### Computed maximum instantaneous d-shell moment and maximum lasting d-shell moment across crystals that contain selenium

Set: 10 crystals that contain selenium. Quantities: maximum instantaneous d-shell moment and maximum lasting d-shell moment. Source: PBEsol+DMFT calculations in w2dynamics. The input structures had been relaxed with rev-vdW-DF2 first. DMFT describes the paramagnet at 600 K. Mean atomic mass comes from the formula, not from the calculations.

| crystal | structure | max. instantaneous moment of a d shell (μB) | mean atomic mass (u) | max. lasting moment of a d shell (μB) |
|---|---|---|---|---|
| NbSeS | R-3m | 1.71 | 68.0 | 0.163 |
| CrCu2Se4 | P-42m | 1.94 | 70.7 | 0.165 |
| CrNi2Se4 | P-42m | 1.98 | 69.3 | 0.257 |
| NbSe2 | R3m | 1.72 | 83.6 | 0.282 |
| VSeS | R-3m | 1.90 | 54.0 | 0.481 |
| VSe2 | CdI2 type | 1.92 | 69.6 | 0.541 |
| VSe2 | R3m | 1.92 | 69.6 | 0.583 |
| HfVSe4 | P-3m1 | 2.01 | 90.9 | 0.983 |
| Zn2CrSe4 | P-42m | 2.68 | 71.2 | 2.201 |
| Mn2CrSe4 | P-42m | 3.92 | 68.3 | 3.780 |

In most cases, where the maximum instantaneous d-shell moment is larger, the maximum lasting d-shell moment is larger. The trend fails for CrCu2Se4 against VSeS. Maximum instantaneous d-shell moment: 1.94 μB and 1.90 μB. Maximum lasting d-shell moment: 0.165 μB and 0.481 μB. The maximum lasting d-shell moment of CrCu2Se4 is smaller despite the larger maximum instantaneous d-shell moment. The 4 crystals that contain chromium have a mean maximum lasting d-shell moment of 1.601 μB. The rest average 0.505 μB.